This table covers 10 films that contain palladium. Their electron affinity and ionisation energy were obtained from calculations with PBE in CP2K. The geometries used here come from an earlier relaxation with PBEsol.

\begin{tabular}{lrrrr}
\hline
crystal & crystal structure & film & electron affinity (eV) & ionisation energy (eV) \\
\hline
ScPdSb(110) & – & 9 Å, Sb at the surface & 3.7 & 3.8 \\
ZrPdSn(110) & half-Heusler & 4.5 Å & 3.8 & 4.0 \\
PdPtTe4(001) & P2\_1/c & 6.6 Å & 4.1 & 4.3 \\
PdPtSe4(010) & P2\_1/c & 5.9 Å & 4.2 & 5.2 \\
PdPtSe2S2(001) & P2\_1/c & 5.6 Å & 4.5 & 5.2 \\
PdRuGe2(100) & P2\_1 & 4.8 Å & 4.6 & 4.7 \\
PdRuSi2(001) & P2\_1 & 4.7 Å & 4.8 & 4.9 \\
PdS2(010) & Pbca & 5.6 Å & 4.8 & 5.5 \\
PdSeS(100) & Pca2\_1 & 8.5 Å & 5.0 & 5.1 \\
PdPtS2(110) & Pmm2 & 12.1 Å & 5.1 & 5.3 \\
\hline
\end{tabular}

Among the crystals listed, PdPtS2(110) has the largest electron affinity, at 5.1 eV, and ScPdSb(110) the smallest electron affinity, at 3.7 eV. Where the ionisation energy is higher, the electron affinity is usually larger too. Take PdPtSe4(010) and PdRuSi2(001). The ionisation energy of PdPtSe4(010) is higher, 5.2 eV against 4.9 eV, but its electron affinity, 4.2 eV, is smaller than that of PdRuSi2(001), 4.8 eV. The 4 crystals that contain sulfur have a mean electron affinity of 4.8 eV. For the others, the mean is 4.2 eV.